## A table of density of states near the Fermi level and Fermi velocity for crystals of space group R3m

For 10 crystals of space group R3m, the density of states near the Fermi level and Fermi velocity were computed with rSCAN. The program used was VASP 6.6.1. The table summarises the results. The geometry of each crystal was fixed in advance by a relaxation with PBEsol. The column of mean atomic masses requires no calculation of this kind, since it is determined by the formula alone.

| crystal | DOS within 0.2 eV of the Fermi level (states/eV per atom) | mean Fermi velocity (×10⁵ m/s) | mean atomic mass (u) |
|---|---|---|---|
| HfFeNO | 0.448 | 1.70 | 66.09 |
| HfWSiC | 0.354 | 4.07 | 100.61 |
| HfVCN | 0.425 | 4.18 | 63.86 |
| TaVCN | 0.406 | 4.82 | 64.48 |
| CoCuPt2 | 0.657 | 4.94 | 128.16 |
| GeSnSeC | 0.409 | 7.00 | 70.58 |
| TaWCN | 0.297 | 7.06 | 97.70 |
| ZrTaCN | 0.285 | 7.84 | 74.55 |
| TaNbCN | 0.274 | 8.23 | 74.97 |
| InBSbAs | 0.327 | 9.24 | 80.58 |

Among these crystals, the density of states near the Fermi level is highest for CoCuPt2 and lowest for TaNbCN, with values of 0.657 states/eV per atom and 0.274 states/eV per atom respectively. There is a general tendency for the density of states near the Fermi level to be lower where the Fermi velocity is higher. The tendency does not hold for every pair. Compare CoCuPt2 and HfWSiC: CoCuPt2 has the higher Fermi velocity (4.94 ×10⁵ m/s against 4.07 ×10⁵ m/s), while its density of states near the Fermi level is higher (0.657 states/eV per atom against 0.354 states/eV per atom). It is useful to divide the table into two groups. For the 7 crystals that contain carbon, the mean density of states near the Fermi level is 0.350 states/eV per atom. For the other crystals it is 0.477 states/eV per atom.